**Overview of minimum direct gap, ionisation energy and electron affinity in films that contain zinc**

The minimum direct gap, ionisation energy and electron affinity shown here for 8 films that contain zinc come from LDA calculations run in CP2K. All calculations start from structures relaxed with PBEsol.

```
crystal             crystal structure    film  minimum direct gap (eV)  ionisation energy (eV)  electron affinity (eV)
Zn2Hg3Te4Se(11-20)                R3m   4.4 Å                     1.83                   5.386                     3.6
ZnCdO2(11-20)                    P3m1   5.1 Å                     1.11                   6.197                     5.1
Zn3Cd2Se2S3(11-20)                R3m   4.0 Å                     2.47                   6.114                     3.6
Zn3Cd2SeS4(11-20)                 R3m   4.0 Å                     2.31                   6.093                     3.8
Zn2GaPN4(100)                     I-4  11.1 Å                     0.83                   6.537                     5.7
Mg2ZnO3(010)                     Immm   6.3 Å                     2.33                   5.306                     3.0
MgZn3O4(010)                       Cm   8.1 Å                     1.65                   6.205                     4.6
ZnCd3Se4(11-20)                  P3m1   4.2 Å                     2.30                   6.064                     3.8
```

Crystals with a larger electron affinity mostly have a smaller minimum direct gap. One exception is Zn3Cd2SeS4(11-20): its electron affinity is larger than that of Zn2Hg3Te4Se(11-20) (3.8 eV against 3.6 eV), yet its minimum direct gap is larger (2.31 eV against 1.83 eV).

Averaged over the 4 crystals that contain selenium, the minimum direct gap is 2.23 eV. For the rest it is 1.48 eV. Minimum direct gap ranges from 0.83 eV for Zn2GaPN4(100) to 2.47 eV for Zn3Cd2Se2S3(11-20).